The table below lists the band gap, density and volume per atom of 19 crystals that contain gallium, calculated with revPBE+D3(BJ) in VASP. The mean atomic mass follows from the formula of each crystal, so it is not a calculated result.

```
crystal          structure  band gap (eV)  density (g/cm³)  mean atomic mass (u)  volume per atom (Å³)
AlGaAsP                R3m          1.398             3.98                    51                21.141
Al2Ga3InP6            P3m1          1.096             3.77                    47                20.721
AlGa2InS6               R3          1.273             4.26                    47                18.462
AlGaS3                 R-3          1.797             3.72                    39                17.228
SrGaGeH               P3m1          0.510             5.15                    58                18.633
Al3GaIn2As3P3           Cm          1.469             4.23                    58                22.830
Al2GaAs3              P3m1          1.322             4.29                    58                22.457
Ga2SbAs                R3m          0.000             5.47                    84                25.499
GaInN2               P-4m2          0.318             6.55                    53                13.478
GaInP2               P-4m2          1.123             4.56                    62                22.457
Al3Ga2InAs3P3           Cm          1.463             4.12                    54                21.953
GaAs           zinc blende          0.619             5.32                    72                22.570
Al2Ga3InAs6           P3m1          0.350             4.89                    69                23.429
CaGaGeH               P3m1          0.403             4.53                    46                16.814
Sr2CaGa3Ge3H3           R3          0.473             4.95                    54                18.037
Al2Ga3InN6            P3m1          0.830             5.44                    38                11.748
GaInAs2              P-4m2          0.000             5.48                    84                25.333
GaInS3                 R-3          0.686             4.71                    56                19.812
SrCa2Ga3Ge3H3           R3          0.436             4.75                    50                17.430
```

In most cases, the crystals whose band gap is larger are those whose density is lower. Al2Ga3InN6 and CaGaGeH go against this tendency. The band gap is 0.830 eV for Al2Ga3InN6 and 0.403 eV for CaGaGeH, so it is larger for Al2Ga3InN6, but the density of Al2Ga3InN6 is higher: 5.44 g/cm³ compared with 4.53 g/cm³. Al3GaIn2As3P3 is another exception. Its band gap of 1.469 eV is larger than the value of 1.096 eV for Al2Ga3InP6, yet its density, 4.23 g/cm³, is higher than that of Al2Ga3InP6 (3.77 g/cm³).